**Calculated band gap and electron affinity for films with (110) faces**

This table records the calculated band gap and electron affinity for 9 films with (110) faces. All calculations were done with AM05 in SIESTA.

| crystal | crystal structure | film | band gap (eV) | electron affinity (eV) |
|---|---|---|---|---|
| Sn(110) | diamond | 11.8 Å, H-capped | 0.3 | 4.125 |
| Ba2PtH6(110) | Cmce | 10.9 Å | 2.1 | 1.373 |
| NaHO(110) | P2_1/m | 9.4 Å | 3.3 | 0.842 |
| RbNaHI(110) | P4mm | 9.2 Å | 3.4 | 0.767 |
| CsKI2(110) | – | 11 Å, K at the surface | 3.6 | 1.433 |
| CsRbI2(110) | – | 11 Å, Rb at the surface | 3.7 | 1.236 |
| NaBr(110) | rock salt | 12.6 Å | 3.9 | 1.873 |
| CsI(110) | – | 11 Å, Cs at the surface | 3.9 | 0.910 |
| MgF2(110) | rutile | 13.1 Å | 5.8 | 2.811 |

- The largest electron affinity in the table was found for Sn(110) (4.125 eV), the smallest electron affinity for RbNaHI(110) (0.767 eV).
- The values did not reveal any clear link between the band gap and the electron affinity.
- The 4 crystals that contain iodine had a mean electron affinity of 1.087 eV, against 2.205 eV for the remaining crystals.